Calculations with PBEsol, run in GPAW, provide the density of states near the Fermi level, mean nearest-neighbour distance, Fermi velocity and formation energy of the 6 crystals of space group Cmmm that contain platinum in the table below.

| crystal | DOS within 0.2 eV of the Fermi level (states/eV per atom) | mean nearest-neighbour distance (Å) | mean Fermi velocity (×10⁵ m/s) | formation energy (eV/atom) |
|---|---|---|---|---|
| Ni3Pt | 1.586 | 2.54 | 2.444 | −0.028 |
| Co2NiPt | 1.093 | 2.53 | 3.226 | −0.013 |
| Mn2NiPt | 0.646 | 2.61 | 3.870 | −0.039 |
| Fe2NiPt | 0.626 | 2.57 | 4.246 | −0.110 |
| PtIr | 1.197 | 2.66 | 5.593 | 0.233 |
| Al3Pt | 0.322 | 2.65 | 7.642 | −0.470 |

The smallest mean nearest-neighbour distance belongs to Co2NiPt (2.53 Å), the largest mean nearest-neighbour distance to PtIr (2.66 Å). As a rule, the mean nearest-neighbour distance is larger where the Fermi velocity is higher. Co2NiPt runs against this tendency: its Fermi velocity is higher than that of Ni3Pt (3.226 ×10⁵ m/s against 2.444 ×10⁵ m/s), yet its mean nearest-neighbour distance is smaller (2.53 Å against 2.54 Å).